# Summary of band gaps across crystals that contain scandium

The table lists band gaps for 7 crystals that contain scandium, calculated with r2SCAN in GPAW. The mean atomic mass is not a calculated result. It follows from the formula.

```
crystal                mean atomic mass (u)  band gap (eV)
ScCu3Se3 (R-3)                         67.5            1.0
ScAlAg2 (Heusler)                      71.9            0.0
Y2Sc3N5 (C2/m)                         38.3            0.5
ScTlGe (half-Heusler)                 107.3            0.0
ScTlCu2O4 (P-3m1)                      55.1            0.0
CsScI4 (Cmmm)                         114.2            2.0
NaScHf2O6 (Amm2)                       52.1            3.8
```

No clear link between the mean atomic mass and the band gap is visible here.